Listed here are 13 crystals that contain rhodium with their maximum lasting d-shell moment, quasiparticle mass enhancement and maximum instantaneous d-shell moment, calculated with PBEsol+DMFT in w2dynamics. Structural relaxation had been done with PBEsol before these calculations. The DMFT results are for the paramagnetic state at 600 K.

```
crystal,structure,max. lasting moment of a d shell (μB),mass enhancement,max. instantaneous moment of a d shell (μB)
CrRh3,Cu3Au type,1.6,2.4,2.623
FeRh2Se4,P-1,1.3,2.6,2.028
FeRh2Te4,P-1,1.2,2.3,1.950
Co2NiRh,Pmm2,0.9,2.2,1.672
CoRh,Amm2,0.8,1.9,1.683
FeRh2S4,C2/m,0.8,2.0,1.754
Co3Rh,Cu3Au type,0.7,2.1,1.639
V4Fe7RhSi4,P-43m,0.7,1.8,1.777
CaRh2O6,P-31m,0.4,1.3,1.538
LaRh2Ge2,I4/mmm,0.1,1.1,1.202
In2Rh,I4/mcm,0.0,1.1,1.141
Li2GaRh,F-43m,0.0,1.1,1.087
Zr3Al3PdRh2,P-62m,0.0,1.0,1.224
```

Crystals with a larger maximum lasting d-shell moment mostly have a larger maximum instantaneous d-shell moment as well. Co2NiRh and V4Fe7RhSi4 go against this tendency. The maximum lasting d-shell moment of Co2NiRh is larger (0.9 μB against 0.7 μB), yet its maximum instantaneous d-shell moment is smaller (1.672 μB against 1.777 μB). The maximum instantaneous d-shell moment is largest for CrRh3 and smallest for Li2GaRh.